Calculated shear modulus and elastic constant C44 of crystals that contain manganese

Using UPET at the PET-OMat-S level, we obtain the shear modulus and elastic constant C44 for 16 crystals that contain manganese. The table below summarizes them.

```json
[
  {"crystal": "MnAlMo", "structure": "I4mm", "shear modulus (GPa)": 103, "C44 (GPa)": 115.11},
  {"crystal": "Mn3Fe3Pt2", "structure": "P-4m2", "shear modulus (GPa)": 74, "C44 (GPa)": 110.12},
  {"crystal": "VMn2AlO6", "structure": "R3", "shear modulus (GPa)": 73, "C44 (GPa)": 66.82},
  {"crystal": "MgMn6Al3As3", "structure": "P-6m2", "shear modulus (GPa)": 71, "C44 (GPa)": 54.75},
  {"crystal": "CaMnCoP2", "structure": "I-4m2", "shear modulus (GPa)": 71, "C44 (GPa)": 77.28},
  {"crystal": "Sr2MnCoO6", "structure": "P4/mmm", "shear modulus (GPa)": 70, "C44 (GPa)": 87.41},
  {"crystal": "Mn3Fe3Si2", "structure": "P-6m2", "shear modulus (GPa)": 67, "C44 (GPa)": 49.77},
  {"crystal": "Mn6GaGe", "structure": "P4/mmm", "shear modulus (GPa)": 61, "C44 (GPa)": 121.32},
  {"crystal": "TiVMnCu", "structure": "P4mm", "shear modulus (GPa)": 45, "C44 (GPa)": 44.02},
  {"crystal": "Mn7Co", "structure": "Im-3m", "shear modulus (GPa)": 34, "C44 (GPa)": 109.31},
  {"crystal": "Ce4MnFe3Si4", "structure": "P-4m2", "shear modulus (GPa)": 28, "C44 (GPa)": 7.20},
  {"crystal": "Mn4AlCuSe8", "structure": "F-43m", "shear modulus (GPa)": 21, "C44 (GPa)": 31.25},
  {"crystal": "Mn2NiAuAs2", "structure": "R3m", "shear modulus (GPa)": 20, "C44 (GPa)": 20.11},
  {"crystal": "Mn3Au2PtSb3", "structure": "P3m1", "shear modulus (GPa)": 18, "C44 (GPa)": 15.31},
  {"crystal": "Mn2In2N3Cl3", "structure": "P-6m2", "shear modulus (GPa)": 13, "C44 (GPa)": 14.16},
  {"crystal": "MnHgTe2", "structure": "R3m", "shear modulus (GPa)": 12, "C44 (GPa)": 11.09}
]
```

The elastic constant C44 spans a range from 7.20 GPa for Ce4MnFe3Si4 to 121.32 GPa for Mn6GaGe. As a rule, though not without exception, the crystals with the higher shear modulus also show the higher elastic constant C44.

Compare VMn2AlO6 with Mn6GaGe. The shear modulus of VMn2AlO6 is higher (73 GPa against 61 GPa), while its elastic constant C44 is lower (66.82 GPa against 121.32 GPa). The mean elastic constant C44 is 91.33 GPa among the 3 crystals that contain cobalt and 50.85 GPa among the others.

Such calculations do not establish that all of these crystals can be made, and some of them have so far appeared only on paper.